## Table of elastic constant C33 and density for crystals of space group R-3m

This table covers 9 crystals of space group R-3m. The elastic constant C33 and density shown for each were calculated with MACE-MPA-0, with MACE 0.3.16 as the code.

| crystal | C33 (GPa) | density (g/cm³) |
|---|---|---|
| SnPbCl4 | 46.6 | 4.49 |
| SrCaCl4 | 47.2 | 2.73 |
| Cd3BiO8 | 88.0 | 4.97 |
| Al2FeCoAs2 | 115.4 | 5.86 |
| Sc2AsS | 142.4 | 4.26 |
| B6Sb | 265.6 | 4.18 |
| ZrMoN2 | 272.7 | 7.90 |
| Nb2BO | 346.6 | 7.49 |
| Ni4Pd | 354.9 | 9.46 |

- Looking at the density, Ni4Pd comes out on top with 9.46 g/cm³, and SrCaCl4 comes last with 2.73 g/cm³.
- There is a tendency for a higher density to come with a higher elastic constant C33, with some exceptions.
- One exception is Cd3BiO8 compared with B6Sb: Cd3BiO8 has the higher density of the two (4.97 g/cm³ against 4.18 g/cm³), yet its elastic constant C33 is lower (88.0 GPa against 265.6 GPa).